The table below lists the formation energies of 13 crystals that contain silver, calculated with PBEsol in VASP 6.6.1. The mean atomic mass listed was obtained from the formula of each crystal.

```
crystal              formation energy (eV/atom)  mean atomic mass (u)
CuAg2Sn (Heusler)                        0.0844                  99.5
Ag12W (Im-3)                             0.3302                 113.7
La2Ag17 (R-3m)                          -0.0921                 111.1
Ca2Ag3AuSi2S8 (P2)                      -0.8127                  57.1
LiAg5Sn2 (Pm)                           -0.1455                  98.0
NaAg3S2 (Ibam)                          -0.3021                  68.5
TiCo2Ag (P4/mmm)                        -0.0454                  68.4
AgSbF4 (Cmmm)                           -1.7529                  50.9
NaLiAg2Cl4 (Pmm2)                       -1.1159                  48.4
In4Ag3Sn (P4mm)                          0.0058                 112.7
Fe6AgPt (P4/mmm)                         0.1541                  79.8
Mg4Ag4BiSb3 (P-43m)                     -0.2267                  91.9
AlAgS2 (Pm)                             -0.3193                  49.7
```

Ag12W came out with the highest formation energy, 0.3302 eV/atom. At the other end, AgSbF4 gave -1.7529 eV/atom. Crystals with a higher mean atomic mass generally had a higher formation energy as well. La2Ag17 and Fe6AgPt went against this trend. La2Ag17 had the higher mean atomic mass of the two (111.1 u against 79.8 u), yet its formation energy was lower: -0.0921 eV/atom against 0.1541 eV/atom.